### Point defects in crystals that contain selenium: gap between filled and empty levels and maximum atomic spin moment

This entry gives gap between filled and empty levels and maximum atomic spin moment for 6 point defects in crystals that contain selenium. The values come from r2SCANh calculations in VASP. The calculations use structures relaxed beforehand with PBEsol.

| crystal | crystal structure | defect | gap between filled and empty levels (eV) | max. spin moment of an atom (μB) |
|---|---|---|---|---|
| MgHgTeSe | P3m1 | O interstitial, cell of 37 atoms | 0.77 | 0.00 |
| ZnSe | wurtzite | Cl-doped, cell of 36 atoms | 0.00 | 0.04 |
| MgCdSeS | R3m | H interstitial, cell of 29 atoms | 0.36 | 0.10 |
| Al2CdSe4 | spinel | 3.12% As | 0.49 | 0.21 |
| Be3CdSe3S | R3m | Sb-doped, cell of 32 atoms | 0.94 | 0.27 |
| MgSe | zinc blende | Fe-doped, cell of 54 atoms | 2.39 | 3.51 |

The gap between filled and empty levels follows the maximum atomic spin moment in most cases. A larger maximum atomic spin moment tends to mean a larger gap between filled and empty levels. The H interstitial in MgCdSeS goes against this: its maximum atomic spin moment is larger than that of the O interstitial in MgHgTeSe (0.10 μB against 0.00 μB), yet its gap between filled and empty levels is smaller (0.36 eV against 0.77 eV).